Each row of the table belongs to one of 7 crystals of space group Cm that contain oxygen and gives volume per atom, effective hole mass and minimum direct gap, calculated with r2SCAN+rVV10 in VASP 6.6.1.

| crystal | volume per atom (Å³) | hole mass (mₑ) | minimum direct gap (eV) |
|---|---|---|---|
| Ta2O5 | 12.73 | 2.2 | 3.65 |
| Nb2O5 | 12.69 | 2.0 | 3.07 |
| AgCNO | 13.62 | 1.6 | 2.55 |
| BaSn3O4 | 18.06 | 1.4 | 1.15 |
| Ge3Sn5O8 | 16.39 | 1.1 | 1.99 |
| Sn3PbO4 | 17.81 | 0.9 | 1.84 |
| Sn8TeO7 | 22.52 | 0.8 | 1.48 |

As a rule, a larger volume per atom goes with a smaller minimum direct gap in this table. Ta2O5 runs against this: its volume per atom is larger than that of Nb2O5 (12.73 Å³ against 12.69 Å³), yet its minimum direct gap, 3.65 eV, is larger than the 3.07 eV of Nb2O5. The minimum direct gap is largest for Ta2O5 (3.65 eV) and smallest for BaSn3O4 (1.15 eV).